The maximum gap near the Fermi level, distance to the site's neighbours and change in volume per atom shown here for 12 yttrium-doped crystals were not measured but calculated, with PBEsol as implemented in VASP 6.6.1.

```
crystal     crystal structure                     defect  max. gap near the Fermi level (eV)  mean distance to neighbours (Å)  change in volume (%)
SrF2                 fluorite  Y-doped, cell of 24 atoms                               6.490                            2.294                 -0.38
MgO                 rock salt  Y-doped, cell of 54 atoms                               4.341                            2.204                  4.09
Sc2O3                    R-3c  Y-doped, cell of 40 atoms                               4.181                            2.240                  1.33
HfO2                   P2_1/c  Y-doped, cell of 24 atoms                               4.155                            2.256                  2.74
CaHF             half-Heusler  Y-doped, cell of 24 atoms                               3.939                            2.302                 -0.06
La2TaNbO8                  C2  Y-doped, cell of 24 atoms                               3.669                            2.387                 -2.68
Zr2HfTiO8                 I-4  Y-doped, cell of 48 atoms                               3.392                            2.217                  1.07
MgSc2S4                spinel  Y-doped, cell of 28 atoms                               1.476                            2.686                  1.60
ZnO                  wurtzite  Y-doped, cell of 36 atoms                               0.776                            2.133                  2.98
Sc3Al2N5                 C2/m  Y-doped, cell of 30 atoms                               0.473                            2.286                  2.19
Zn3CdO4                    Pm  Y-doped, cell of 32 atoms                               0.410                            2.130                  3.12
BaSrCa2Sn2             Pmn2_1  Y-doped, cell of 24 atoms                               0.289                            3.114                 -0.67
```

The change in volume per atom ranged from -2.68 % for Y-doped La2TaNbO8 to 4.09 % for Y-doped MgO. On the whole, the distance to the site's neighbours decreased as the change in volume per atom increased, so that crystals with a larger change in volume per atom mostly had a smaller distance to the site's neighbours.

This did not hold for Y-doped MgSc2S4 and Y-doped SrF2. The change in volume per atom of Y-doped MgSc2S4, 1.60 %, exceeded that of Y-doped SrF2, -0.38 %, but the distance to the site's neighbours of Y-doped MgSc2S4 was larger, at 2.686 Å against 2.294 Å. Another exception involved Y-doped Sc3Al2N5 and Y-doped Zr2HfTiO8. Although Y-doped Sc3Al2N5 had the larger change in volume per atom, at 2.19 % against 1.07 % for Y-doped Zr2HfTiO8, its distance to the site's neighbours of 2.286 Å was larger than the 2.217 Å found for Y-doped Zr2HfTiO8.